Here are 11 crystals that contain oxygen with their shear modulus and mean nearest-neighbour distance. The values come from PBE+D3(BJ) calculations run in GPAW 26.7.0.

```
crystal	structure	shear modulus (GPa)	mean nearest-neighbour distance (Å)
WO2	rutile	153	1.97
ZnO	rock salt	71	2.15
WO2	P6_3/mmc	62	2.05
WMoO4	Cm	59	2.03
ZnO	zinc blende	38	1.99
ZnO	P4_2/mnm	32	1.95
ScInO3	P3m1	30	2.06
MgSnO2	I4mm	23	2.06
CeZrS2O2	R3m	21	2.36
In2BrClO2	Pmm2	21	2.30
PbO	P4/nmm	13	2.33
```

Of all the crystals here, PbO has the lowest shear modulus, 13 GPa, and WO2 (rutile) the highest, 153 GPa. As a rule, though with exceptions, the mean nearest-neighbour distance is smaller where the shear modulus is higher. This does not hold for ZnO (rock salt) and ZnO (P4_2/mnm), though: the shear modulus of ZnO (rock salt) is higher (71 GPa compared with 32 GPa), yet its mean nearest-neighbour distance is larger than that of ZnO (P4_2/mnm) (2.15 Å compared with 1.95 Å). A further exception: WO2 (P6_3/mmc) has a higher shear modulus than ZnO (zinc blende) (62 GPa and 38 GPa), and still its mean nearest-neighbour distance of 2.05 Å is larger than the 1.99 Å of ZnO (zinc blende). Mean shear modulus: 91 GPa for the 3 crystals that contain tungsten, 31 GPa for all others.